The table below lists the defect formation energy and outward shift of the neighbours of 12 aluminium vacancies, calculated with MACE-MPA-0 in MACE 0.3.16.

```
crystal     crystal structure                                                                  defect  defect formation energy (eV)  mean outward shift of neighbours (Å)
MgAl2O4                spinel                                            Al vacancy, cell of 27 atoms                         12.41                                  0.20
Al3GaO6                    R3                              Al vacancy (site 1 of 3), cell of 39 atoms                         11.93                                  0.16
NaAlO2                   R-3m  Al vacancy, +1.2% biaxial strain in the (0001) plane, cell of 27 atoms                         11.28                                  0.21
ZnAl2S4                spinel                                            Al vacancy, cell of 27 atoms                          6.06                                  0.04
NbAlRu2                P4/mmm                                            Al vacancy, cell of 31 atoms                          3.39                                  0.01
Al3SbAs2                 P3m1                             Al vacancy (next to 4 As), cell of 23 atoms                          3.11                                 −0.17
TiAlNi2               Heusler                                            Al vacancy, cell of 31 atoms                          3.09                                 −0.04
AlCoNiRu                F-43m                                            Al vacancy, cell of 31 atoms                          3.08                                 −0.14
Al4CuIrRu2               Pmmm                    Al vacancy (next to 4 Cu and 4 Ru), cell of 31 atoms                          2.79                                 −0.09
Ta2AlC               P6_3/mmc                                            Al vacancy, cell of 31 atoms                          2.68                                 −0.01
Ta2NbAl12W               Pmmm                              Al vacancy (site 5 of 6), cell of 31 atoms                          1.77                                 −0.03
Al2GaSb2As                 Cm                              Al vacancy (site 1 of 4), cell of 23 atoms                          1.45                                 −0.29
```

Outward shift of the neighbours ranges from −0.29 Å for the Al vacancy in Al2GaSb2As up to 0.21 Å for the Al vacancy in NaAlO2. Outward shift of the neighbours and defect formation energy tend to rise together here, with some exceptions. One exception: the Al vacancy in Ta2AlC has the larger outward shift of the neighbours (−0.01 Å against −0.17 Å for the Al vacancy in Al3SbAs2), yet its defect formation energy (2.68 eV) is lower than that of the Al vacancy in Al3SbAs2 (3.11 eV). Of the crystals in the table, 3 contain oxygen. Their mean outward shift of the neighbours is 0.19 Å, compared with −0.08 Å for the remainder.